Mean nearest-neighbour distance and maximum zone-centre phonon frequency without LO shift for a set of crystals of space group Pm-3n that contain gold

This table contains 7 crystals of space group Pm-3n that contain gold together with their mean nearest-neighbour distance and maximum zone-centre phonon frequency without LO shift, each calculated with PET-OMat-S as implemented in UPET.

<table>
<tr><th>crystal</th><th>mean nearest-neighbour distance (Å)</th><th>max. phonon at Γ, no LO shift (cm⁻¹)</th></tr>
<tr><td>In3Au</td><td>2.993</td><td>182</td></tr>
<tr><td>AuHg3</td><td>2.934</td><td>134</td></tr>
<tr><td>Zr3Au</td><td>2.848</td><td>231</td></tr>
<tr><td>Ga3Au</td><td>2.735</td><td>207</td></tr>
<tr><td>Nb3Au</td><td>2.699</td><td>235</td></tr>
<tr><td>Ta3Au</td><td>2.694</td><td>220</td></tr>
<tr><td>V3Au</td><td>2.508</td><td>271</td></tr>
</table>

The mean nearest-neighbour distance ranges from 2.508 Å for V3Au to 2.993 Å for In3Au. With some exceptions, the crystals with a higher maximum zone-centre phonon frequency without LO shift are those with a smaller mean nearest-neighbour distance. In3Au and AuHg3 do not follow this trend. In3Au has the higher maximum zone-centre phonon frequency without LO shift (182 cm⁻¹ against 134 cm⁻¹), but its mean nearest-neighbour distance is larger (2.993 Å against 2.934 Å).